The basal-plane Drude plasma energy and transverse speed of sound given here for 11 crystals that contain titanium are computed values. They come from PBE calculations carried out with VASP.

| crystal | structure | basal-plane Drude plasma energy (eV) | transverse speed of sound (km/s) |
|---|---|---|---|
| TiW2 | I4/mmm | 6.84 | 2.023 |
| TiMo2 | I4/mmm | 6.81 | 3.222 |
| TiAs | NiAs type | 2.87 | 3.342 |
| Hf2TiC3 | P-3m1 | 3.51 | 4.141 |
| HfTi2N3 | P-3m1 | 6.52 | 4.495 |
| HfTi2C3 | I4/mmm | 2.86 | 4.748 |
| TiAl3 | I4/mmm | 4.31 | 5.095 |
| ZrTiN2 | P4/mmm | 7.55 | 5.107 |
| TiMoN2 | P-6m2 | 3.91 | 5.432 |
| TiN | rock salt | 7.67 | 5.848 |
| Ti3CN2 | P-3m1 | 6.40 | 6.082 |

Transverse speed of sound and basal-plane Drude plasma energy show no clear relation in this table. TiAl3 and ZrTiN2 are almost equal in transverse speed of sound. They are far apart in basal-plane Drude plasma energy: 4.31 eV against 7.55 eV. Their values of transverse speed of sound are 5.095 km/s and 5.107 km/s.